# Results for single layers: mean nearest-neighbour distance, effective hole mass and energy above the bulk

The table below lists mean nearest-neighbour distance, effective hole mass and energy above the bulk for 7 single layers, all calculated with PBE+D3 in CP2K 2026.2.

```
crystal	mean nearest-neighbour distance (Å)	hole mass (mₑ)	energy above the bulk (J/m²)
Ge2CO2	1.8564	0.71	0.38
BiSbTe2Se	3.0152	0.73	0.35
Sn4SeS7	2.6225	0.44	0.31
SnSe2	2.7548	0.36	0.32
GaInTeSe	2.6518	0.20	0.30
ZnSn3O4	2.1293	4.00	0.36
Cd2SbPS6	2.3197	0.61	0.30
```

The effective hole mass runs from 0.20 mₑ for GaInTeSe up to 4.00 mₑ for ZnSn3O4. If you compare crystals two at a time, the one with the larger effective hole mass mostly also has the higher energy above the bulk. The tendency does not hold for Cd2SbPS6 compared with SnSe2. Although the effective hole mass of Cd2SbPS6 is larger, at 0.61 mₑ against 0.36 mₑ, its energy above the bulk of 0.30 J/m² is lower than the 0.32 J/m² of SnSe2. A mean effective hole mass of 0.43 mₑ holds for the 4 crystals that contain selenium, while the rest average 1.77 mₑ.